Here we collect 6 point defects in crystals that contain nitrogen and list their maximum atomic spin moment and maximum gap near the Fermi level. All values were calculated with TM, using VASP 6.6.1. The structures used here had already been relaxed with another method, r2SCAN.

\begin{tabular}{lrrrr}
\hline
crystal & crystal structure & defect & max. spin moment of an atom (μB) & max. gap near the Fermi level (eV) \\
\hline
SiC2N4 & Pn-3m & Ga-doped, cell of 56 atoms & 0.054 & 4.3 \\
MgCN2 & R-3m & far pair of Ge dopants, cell of 64 atoms & 0.287 & 1.9 \\
Mg2InPN4 & Pmn2\_1 & Ge-doped, cell of 64 atoms & 0.200 & 1.5 \\
AlN & zinc blende & Ni-doped, cell of 54 atoms & 1.711 & 1.4 \\
GaN & wurtzite & 5.56\% Au & 0.536 & 0.8 \\
Hf3N4 & I-43d & Cr-doped, cell of 28 atoms & 1.999 & 0.2 \\
\hline
\end{tabular}

As a rule, the crystals with a larger maximum gap near the Fermi level have a smaller maximum atomic spin moment, though the rule is not strict. A counterexample is MgCN2 (far pair of Ge dopants), which has a larger maximum gap near the Fermi level than Ge-doped Mg2InPN4 (1.9 eV against 1.5 eV) and still a maximum atomic spin moment that is larger (0.287 μB against 0.200 μB).